# Table of effective electron mass, mean nearest-neighbour distance, effective hole mass and formation energy for crystals of three elements

For 11 crystals of three elements, the table gives effective electron mass, mean nearest-neighbour distance, effective hole mass and formation energy as calculated with MS-PBEl in VASP.

<table>
<tr><th>crystal</th><th>structure</th><th>electron mass (mₑ)</th><th>mean nearest-neighbour distance (Å)</th><th>hole mass (mₑ)</th><th>formation energy (eV/atom)</th></tr>
<tr><td>LiYO2</td><td>P6_3/mmc</td><td>0.519</td><td>1.907</td><td>1.40</td><td>-2.86</td></tr>
<tr><td>MgVSe2</td><td>C2/m</td><td>1.018</td><td>2.697</td><td>1.36</td><td>-1.02</td></tr>
<tr><td>CeSnO4</td><td>P4/nmm</td><td>0.305</td><td>2.274</td><td>1.35</td><td>-2.31</td></tr>
<tr><td>Hf2GeN4</td><td>I-42d</td><td>0.549</td><td>1.918</td><td>0.78</td><td>-0.97</td></tr>
<tr><td>MgZn4O5</td><td>I-4m2</td><td>0.203</td><td>1.991</td><td>0.69</td><td>-1.58</td></tr>
<tr><td>MgSnSe3</td><td>R-3</td><td>0.077</td><td>2.692</td><td>0.65</td><td>-0.64</td></tr>
<tr><td>MgTiSe3</td><td>R-3</td><td>1.103</td><td>2.590</td><td>0.36</td><td>-1.11</td></tr>
<tr><td>ScInS2</td><td>R-3m</td><td>0.813</td><td>2.757</td><td>0.30</td><td>-1.30</td></tr>
<tr><td>GaB2P3</td><td>Imm2</td><td>0.324</td><td>2.036</td><td>0.30</td><td>-0.31</td></tr>
<tr><td>MgZn4Te5</td><td>I-4m2</td><td>0.113</td><td>2.680</td><td>0.25</td><td>-0.53</td></tr>
<tr><td>Al4Sb3As</td><td>Amm2</td><td>0.149</td><td>2.593</td><td>0.22</td><td>-0.26</td></tr>
</table>

At 1.40 mₑ, the effective hole mass of LiYO2 is the largest in the table. At 0.22 mₑ, that of Al4Sb3As is the smallest. Crystals with a higher formation energy mostly have a smaller effective hole mass. Exceptions exist. For MgVSe2, the formation energy is -1.02 eV/atom and the effective hole mass 1.36 mₑ, for MgZn4O5 they are -1.58 eV/atom and 0.69 mₑ, so the formation energy of MgVSe2 is higher while its effective hole mass is larger.